For this exercise, 11 crystals of space group P-6m2 were calculated with PBE in VASP, and the table gives their formation energy and maximum atomic spin moment.

| crystal | formation energy (eV/atom) | max. spin moment of an atom (μB) |
|---|---|---|
| Sc2CrSiN4 | -0.76 | 2.9 |
| TiTa8AlC6 | -0.57 | 0.3 |
| ZrTi6CrC4 | -0.57 | 2.5 |
| Ta2V2Pd9Rh3 | -0.39 | 0.9 |
| Ta4Ni9Pt3 | -0.36 | 0.0 |
| LaCo3Rh3Sn4 | -0.25 | 0.5 |
| LuCo4Ni | -0.16 | 1.5 |
| FeNi2 | 0.00 | 2.5 |
| FeCo3 | 0.05 | 2.4 |
| Co2Cu | 0.08 | 1.7 |
| Co3Ru | 0.13 | 1.7 |

In this table, the maximum atomic spin moment and the formation energy show no clear relation. In this set, no crystal has a formation energy above that of Co3Ru (0.13 eV/atom), and none has one below that of Sc2CrSiN4 (-0.76 eV/atom). If we separate the 5 crystals that contain cobalt from the rest, the mean formation energy is -0.03 eV/atom for the first group and -0.44 eV/atom for the second.